### Density of states near the Fermi level and work function of films that contain ruthenium

For 7 films that contain ruthenium, the density of states near the Fermi level and work function were calculated with PBE, using GPAW 26.7.0, and the results are collected in the following table. These calculations start from structures that had already been relaxed with PBEsol.

| crystal | crystal structure | film | DOS within 0.2 eV of the Fermi level (states/eV per atom) | work function (eV) |
|---|---|---|---|---|
| Ir2Ru3(001) | – | 9 Å, Ir at the surface | 1.3 | 5.4 |
| Pt2Ru3(001) | – | 9 Å, Pt at the surface | 1.1 | 5.3 |
| Ni2IrRuSi4(110) | – | 8 Å, Ir at the surface | 0.5 | 4.9 |
| RuGe2(111) | – | 14 Å, Ge at the surface | 0.7 | 4.6 |
| Co2NiRuSi4(001) | – | 9 Å, Ni at the surface | 0.7 | 4.6 |
| Mn2RuGe(100) | Ama2 | 6.1 Å | 1.0 | 4.6 |
| RuO2(001) | rutile | 10.8 Å | 0.4 | 4.4 |

In general, the work function increases with the density of states near the Fermi level, although the correspondence is not strict. One departure concerns Mn2RuGe(100) and Ni2IrRuSi4(110). With a density of states near the Fermi level of 1.0 states/eV per atom, Mn2RuGe(100) exceeds Ni2IrRuSi4(110) (0.5 states/eV per atom), while its work function, at 4.6 eV, is smaller than that of Ni2IrRuSi4(110), at 4.9 eV. Within this set, the largest work function belongs to Ir2Ru3(001) (5.4 eV), while the smallest work function is found for RuO2(001) (4.4 eV).